## Volume per atom and minimum optical phonon frequency of crystals of three elements

We calculate the volume per atom and minimum optical phonon frequency of 15 crystals of three elements with PBEsol, using Quantum ESPRESSO, and collect the results in the table below.

```
crystal                volume per atom (Å³)  min. optical phonon at Γ (cm⁻¹)
AlAuO2 (R-3m)                        11.091                           119.89
YAuPb (half-Heusler)                 25.418                           114.93
CaAuBi (half-Heusler)                26.743                            93.55
LiAlGe (half-Heusler)                17.565                           294.25
CdPbTe2 (Pmn2_1)                     30.942                            23.42
RbAgI2 (P-3m1)                       35.445                            48.32
Si3GeO8 (Pmmm)                        8.253                           192.20
TiAl2Pt (P4/mmm)                     15.014                           124.10
Al4As3P (Pmm2)                       22.250                            84.37
Sc3MoN (Pm-3m)                       16.374                           137.78
HgZnTe2 (P3m1)                       31.277                            23.21
Ba3SnO (Pm-3m)                       31.585                            40.87
Li5BrCl4 (Immm)                      16.963                            82.42
Ga4AsP3 (P-4m2)                      20.674                            73.82
TiRu6W (P4/mmm)                      13.850                           115.11
```

- The largest volume per atom belongs to RbAgI2, with 35.445 Å³. At the other end, the volume per atom of Si3GeO8 is smallest, with 8.253 Å³.
- The data show a broad trend in which the minimum optical phonon frequency is lower where the volume per atom is larger.
- Compared with AlAuO2, LiAlGe has a larger volume per atom (17.565 Å³ against 11.091 Å³) but a higher minimum optical phonon frequency (294.25 cm⁻¹ against 119.89 cm⁻¹), contrary to the trend.